Table of birefringence, refractive index, minimum optical phonon frequency and longitudinal speed of sound for crystals of space group R-3m

For 10 crystals of space group R-3m, the birefringence, refractive index, minimum optical phonon frequency and longitudinal speed of sound given here come from PBEsol calculations run in VASP 6.6.1.

| crystal | birefringence, extraordinary less ordinary index | long-wavelength refractive index | min. optical phonon at Γ (cm⁻¹) | longitudinal speed of sound (km/s) |
|---|---|---|---|---|
| CsYF4 | 0.02 | 1.56 | 59.5 | 4.36 |
| CsNaI2O8 | -0.02 | 1.67 | 41.1 | 2.37 |
| Na4TlBrCl4 | -0.02 | 1.75 | 32.8 | 3.44 |
| CaCN2 | 0.51 | 1.86 | 249.4 | 6.57 |
| YOF | -0.07 | 1.87 | 135.7 | 6.64 |
| Zn2Al3GaO8 | 0.03 | 1.91 | 177.3 | 8.11 |
| Ba2AuClO2 | -0.02 | 1.95 | 42.5 | 3.33 |
| Al4InN5 | 0.06 | 2.45 | 118.2 | 9.49 |
| SrMgTe2 | 0.03 | 2.73 | 82.3 | 3.83 |
| MgZrN2 | -0.46 | 2.97 | 169.3 | 8.31 |

As a rule, though not strictly, minimum optical phonon frequencies and longitudinal speeds of sound rise together in this table. The tendency does not hold for CaCN2 and Al4InN5. With a higher minimum optical phonon frequency (249.4 cm⁻¹ against 118.2 cm⁻¹), CaCN2 still has a lower longitudinal speed of sound (6.57 km/s against 9.49 km/s). Among these crystals, the highest minimum optical phonon frequency belongs to CaCN2 and the lowest minimum optical phonon frequency to Na4TlBrCl4. For the 3 crystals that contain nitrogen, the mean minimum optical phonon frequency comes to 179.0 cm⁻¹, while the other crystals give 81.6 cm⁻¹. Some of these crystals exist only on paper. Calculations of this kind leave open whether they can be made.